**Calculated volume per atom and density for crystals of space group P-6m2**

Below you'll find the volume per atom and density of 13 crystals of space group P-6m2. Everything was calculated in the unnamed plane-wave code at the rVV10 level. Just to be clear, the mean atomic mass comes from the formula, not from the calculations.

```
crystal,volume per atom (Å³),mean atomic mass (u),density (g/cm³)
Al2InB3N6,13.64,23.77,2.895
InB5N6,11.65,21.08,3.005
CoBN2,11.31,24.44,3.587
AlBSb2,29.93,70.33,3.902
B2SbN,16.34,39.35,3.998
Ga2IN,22.65,70.09,5.139
HgGeSe2,32.45,107.79,5.516
NbSbTe4,30.96,120.84,6.482
WSnSe2S2,22.21,87.44,6.536
WMoSb2Cl2,22.02,99.04,7.468
NbW2MoSe8,21.72,99.03,7.569
ReSbBr,23.27,129.29,9.225
ReAsBr,20.39,113.68,9.256
```

Of all the crystals listed, HgGeSe2 comes out with the largest volume per atom, 32.45 Å³, while CoBN2 has the smallest, 11.31 Å³. Roughly speaking, crystals with a larger volume per atom tend to have a higher mean atomic mass too. AlBSb2 and ReAsBr don't follow the trend. The volume per atom of AlBSb2 is 29.93 Å³, that of ReAsBr 20.39 Å³, yet AlBSb2 has the lower mean atomic mass: 70.33 u against 113.68 u. Averaged over the 5 crystals that contain nitrogen, volume per atom comes to 15.12 Å³. For all the others it's 25.37 Å³.